The following table gives calculated values of minimum direct gaps for 10 crystals of space group P-43m. The calculations were carried out in VASP 6.6.1 at the HSE06 level. As a preliminary step, the crystal structures had been relaxed with PBEsol, and these structures were then used unchanged. No calculation was needed for the mean atomic mass, which is obtained directly from the chemical formula.

| crystal | mean atomic mass (u) | minimum direct gap (eV) |
|---|---|---|
| B4SbP3 | 32.24 | 1.6 |
| Ge3C5 | 34.74 | 2.5 |
| Al4SbP3 | 40.33 | 1.2 |
| Na3TaS4 | 47.27 | 4.4 |
| Mg4TeSe3 | 57.72 | 3.0 |
| Ga4SbP3 | 61.70 | 1.1 |
| VCu3Se4 | 69.68 | 2.1 |
| MgBe3Te4 | 70.22 | 2.8 |
| In4SbP3 | 84.25 | 0.7 |
| TaCu3Se4 | 85.93 | 3.0 |

The calculated minimum direct gap reaches its largest value for Na3TaS4, namely 4.4 eV, and its smallest for In4SbP3, namely 0.7 eV. No evident connection between the mean atomic mass and the minimum direct gap can be read from the table. The 4 crystals that contain phosphorus have a mean minimum direct gap of 1.1 eV, while the remaining crystals average 3.0 eV.